### Computed ionisation energy, band gap and electron affinity of some films with (11-20) faces that contain phosphorus

Calculations with revTPSS in VASP 6.6.1 give the ionisation energy, band gap and electron affinity of the 10 films with (11-20) faces that contain phosphorus collected in the table. Before these calculations, the structures were relaxed with PBEsol.

| crystal | crystal structure | film | ionisation energy (eV) | band gap (eV) | electron affinity (eV) |
|---|---|---|---|---|---|
| Na4HgP2(11-20) | R-3m | 9.9 Å | 3.5 | 0.999 | 2.49 |
| Cd2PI(11-20) | P3m1 | 4.3 Å | 5.7 | 2.474 | 3.19 |
| In2AsP(11-20) | P3m1 | 8.4 Å | 5.3 | 1.472 | 3.78 |
| In3AsP2(11-20) | P3m1 | 8.4 Å | 5.1 | 1.274 | 3.84 |
| AlBP2(11-20) | R3m | 5.3 Å | 4.6 | 0.632 | 3.92 |
| Al2InAsP2(11-20) | P3m1 | 8.0 Å | 5.4 | 1.241 | 4.18 |
| AsP(11-20) | R3m | 5.4 Å | 5.0 | 0.272 | 4.71 |
| Ga5As4P(11-20) | R3m | 6.0 Å | 5.1 | 0.184 | 4.89 |
| Ga5As2P3(11-20) | R3m | 5.9 Å | 5.2 | 0.253 | 4.96 |
| Al2AsP(11-20) | R3m | 5.9 Å | 5.5 | 0.338 | 5.17 |

No crystal in the table exceeds Al2AsP(11-20) in electron affinity, which reaches 5.17 eV there, and none falls below Na4HgP2(11-20), at 2.49 eV. By and large, the band gap falls as the electron affinity rises in this table, so that a larger electron affinity usually means a smaller band gap.

The tendency has exceptions. One is In2AsP(11-20), which has a larger electron affinity than Na4HgP2(11-20) (3.78 eV against 2.49 eV) but a band gap of 1.472 eV, larger than the 0.999 eV of Na4HgP2(11-20). The comparison of Al2AsP(11-20) with Ga5As4P(11-20) provides a further case. For Al2AsP(11-20) the electron affinity is 5.17 eV, which is larger than the 4.89 eV found for Ga5As4P(11-20), and yet the band gap of Al2AsP(11-20), at 0.338 eV, is larger than that of Ga5As4P(11-20), at 0.184 eV. Among the crystals listed, 7 contain arsenic. Their electron affinity averages 4.50 eV, compared with 3.20 eV for the others.